For 13 bismuth vacancies, the defect formation energy, maximum shift of a host atom and outward shift of the neighbours were calculated with PBEsol in VASP. The results follow.

\begin{tabular}{lrrrrr}
\hline
crystal & crystal structure & defect & defect formation energy (eV) & max. shift of a host atom (Å) & mean outward shift of neighbours (Å) \\
\hline
PdBi & NiAs type & Bi vacancy, cell of 31 atoms & 1.664 & 0.07 & 0.012 \\
K2Hg2BiSb & P-6m2 & Bi vacancy, cell of 23 atoms & 1.030 & 0.21 & -0.210 \\
In2Bi & P6\_3/mmc & Bi vacancy, cell of 35 atoms & 0.850 & 0.22 & -0.060 \\
BiSbO4 & Cmmm & Bi vacancy, cell of 23 atoms & 5.394 & 0.29 & -0.003 \\
Ca2Mg4Bi3As & P3m1 & Bi vacancy (site 3 of 3), cell of 29 atoms & 2.667 & 0.38 & -0.118 \\
NaBiF6 & Fm-3m & Bi vacancy, cell of 31 atoms & 16.580 & 0.41 & -0.407 \\
InBiBr6 & – & Bi vacancy, sheet, cell of 31 atoms & 5.533 & 0.42 & -0.329 \\
LaFeBi2O6 & R3 & Bi vacancy (site 1 of 2), cell of 29 atoms & 2.936 & 0.52 & 0.321 \\
LiRuBi2O6 & R3 & Bi vacancy (site 1 of 2), cell of 29 atoms & 3.573 & 0.68 & 0.245 \\
BiSb & R3m & Bi vacancy, cell of 31 atoms & 1.771 & 0.73 & -0.305 \\
CoSnBi2O6 & R3 & Bi vacancy (site 2 of 2), cell of 29 atoms & 2.082 & 0.75 & 0.246 \\
BiSbTe2Se & – & Bi vacancy, sheet, cell of 19 atoms & 2.122 & 2.25 & 0.210 \\
InBiSe3 & – & Bi vacancy, sheet, cell of 19 atoms & 2.598 & 2.35 & 0.434 \\
\hline
\end{tabular}

The defect formation energy ranges from 0.850 eV for the Bi vacancy in In2Bi to 16.580 eV for the Bi vacancy in NaBiF6. The maximum shift of a host atom and the defect formation energy show no evident connection here. Defect energies are given for neutral defects, with atoms exchanged with the pure elements.